## Minimum direct gap, ionisation energy and electron affinity of films that contain mercury

Listed below are the minimum direct gap, ionisation energy and electron affinity of 18 films that contain mercury, as calculated with HSE06@PBE in GPAW 26.7.0. Before these calculations, all structures were relaxed with PBEsol.

```
crystal	crystal structure	film	minimum direct gap (eV)	ionisation energy (eV)	electron affinity (eV)
K4HgP2(11-20)	R-3m	11.2 Å	1.23	3.1	1.844
Zn3HgS4(11-20)	P3m1	7.7 Å	2.92	6.7	3.739
Mg5Zn3Hg2O10(11-20)	–	8 Å, Hg at the surface	3.47	6.3	2.992
Mg3HgTe3S(11-20)	P3m1	8.9 Å	2.44	5.9	3.448
Hg3SeS2(110)	–	12 Å, Se at the surface	1.03	5.8	4.763
Mg2HgTe2Se(100)	Imm2	9.0 Å	2.24	5.9	3.667
ZnHgS2(11-20)	P3m1	7.9 Å	2.51	6.6	4.074
HgTe(10-10)	P3_121	14.3 Å	0.82	5.2	4.358
MgCd2HgSe4(010)	Cm	4.3 Å	2.70	6.3	3.628
K2HgO2(100)	I4/mmm	7.8 Å	2.75	4.1	1.349
Mg2HgSi3N6(110)	–	10 Å, Hg at the surface	3.59	6.5	3.092
ZnCd3HgTe5(010)	Cm	6.8 Å	2.09	5.6	3.486
Zn2CdHgS4(010)	Cm	5.9 Å	3.02	6.7	3.708
Zn3Hg2F10(001)	–	8 Å, Hg at the surface	4.66	8.7	4.038
Zn2HgSeS2(100)	Imm2	5.9 Å	2.65	6.4	3.759
CdHgS2(11-20)	P3m1	6.2 Å	2.55	6.5	4.007
Zn2HgTe3(11-20)	P3m1	6.6 Å	2.12	5.6	3.445
MgZn2HgS4(11-20)	P3m1	7.8 Å	2.99	6.8	3.790
```

The largest minimum direct gap in the table belongs to Zn3Hg2F10(001), with 4.66 eV, and the smallest to HgTe(10-10), with 0.82 eV. On the whole, a higher ionisation energy tends to come with a larger minimum direct gap. An exception: Mg2HgTe2Se(100) has an ionisation energy of 5.9 eV and K2HgO2(100) one of 4.1 eV, so the ionisation energy of Mg2HgTe2Se(100) is higher. Even so, the minimum direct gap of Mg2HgTe2Se(100) (2.24 eV) is smaller than that of K2HgO2(100) (2.75 eV).